This entry covers 10 crystals that contain aluminium. Their band gaps were calculated with HSE06@PBE, using GPAW 26.7.0. The geometries used here come from an earlier relaxation with PBE. The mean atomic mass is given for reference. It follows from the formula alone.

```
crystal,structure,mean atomic mass (u),band gap (eV)
Al6Sb3As2P,Cm,59.0,1.00
AlGa2InP4,P222_1,50.6,2.08
La2YAl3O9,P-3m1,39.4,4.95
YAlGa2N4,Cm,38.9,2.79
ZnAlInO4,Imma,38.7,3.53
Al3Ga2InN6,Pm,34.9,2.99
NbAlO4,Cmc2_1,30.6,5.02
MgAl4CdO8,F-43m,26.6,5.12
AlN,rock salt,20.5,5.81
AlH3,Pnnm,7.5,4.23
```

A higher mean atomic mass usually goes with a smaller band gap here. This is a tendency, not a strict rule. La2YAl3O9 and Al3Ga2InN6 do not fit the tendency. The mean atomic mass is 39.4 u for La2YAl3O9 and 34.9 u for Al3Ga2InN6. The band gap is 4.95 eV for La2YAl3O9 and 2.99 eV for Al3Ga2InN6, so the band gap of La2YAl3O9 is larger. The largest band gap here is 5.81 eV, for AlN. The smallest is 1.00 eV, for Al6Sb3As2P.